**Table of elastic constant C13, shear modulus, elastic constant C44 and Debye temperature for crystals that contain sulfur**

We calculated the elastic constant C13, shear modulus, elastic constant C44 and Debye temperature of 8 crystals that contain sulfur with Stillinger-Weber, using LAMMPS. The table collects the results.

| crystal | structure | C13 (GPa) | shear modulus (GPa) | C44 (GPa) | elastic Debye temperature (K) |
|---|---|---|---|---|---|
| Hg6Se5S | P3m1 | 38.22 | 19.6 | 18 | 171.3 |
| Hg2SeS | R3m | 42.13 | 21.3 | 19 | 182.7 |
| Zn2Hg2TeSe2S | P3m1 | 48.09 | 24.3 | 22 | 213.3 |
| Zn3TeS2 | I-4m2 | 68.28 | 29.0 | 27 | 293.4 |
| Zn5CdSeS5 | P3m1 | 57.60 | 31.7 | 28 | 322.5 |
| CdHgS2 | P3m1 | 39.90 | 32.4 | 29 | 258.1 |
| Zn5Te2SeS2 | I-4m2 | 65.51 | 33.1 | 36 | 297.4 |
| Cd2SeS | I-42d | 37.27 | 36.0 | 41 | 289.2 |

Crystals with a higher shear modulus mostly have a higher Debye temperature too. Compare Cd2SeS and Zn5CdSeS5. The shear modulus of Cd2SeS is higher, 36.0 GPa against 31.7 GPa, but its Debye temperature is lower: 289.2 K against 322.5 K. Of the crystals here, 4 contain mercury. The Debye temperature averages 206.4 K among them and 300.6 K among the rest. The Debye temperature ranges from 171.3 K for Hg6Se5S up to 322.5 K for Zn5CdSeS5.